The following values of minimum optical phonon frequency, formation energy and maximum zone-centre phonon frequency without LO shift were obtained from PBEsol calculations in VASP for 10 crystals of space group P-4m2.

```
crystal      min. optical phonon at Γ (cm⁻¹)  formation energy (eV/atom)  max. phonon at Γ, no LO shift (cm⁻¹)
Zn4Se3S                                53.69                      -0.696                                 297.8
Zn3CdO4                                62.27                      -1.352                                 521.0
ZrHfGe2O8                              57.20                      -2.584                                 737.8
AlGa2In3As6                            42.53                      -0.255                                 355.0
InBiSb2                                21.08                       0.174                                 156.3
ZrHfS4                                -58.82                      -1.384                                 375.2
ZnSnTe2                                28.28                      -0.102                                 159.8
LaTaO4                               -205.37                      -3.022                                 648.7
Li2TaSe2                               67.62                      -0.450                                 503.9
NaIn3Sb2Te2                            27.35                      -0.282                                 184.8
```

Of all crystals listed, InBiSb2 has the highest formation energy (0.174 eV/atom), while LaTaO4 has the lowest (-3.022 eV/atom). As a general tendency, the maximum zone-centre phonon frequency without LO shift is lower where the formation energy is higher. An exception is found in Zn3CdO4 and ZrHfS4: although the formation energy of Zn3CdO4 is higher (-1.352 eV/atom against -1.384 eV/atom), its maximum zone-centre phonon frequency without LO shift is higher than that of ZrHfS4 (521.0 cm⁻¹ against 375.2 cm⁻¹). A remark on the table: any negative phonon frequency represents an imaginary one. The structure in question is therefore not stable as given.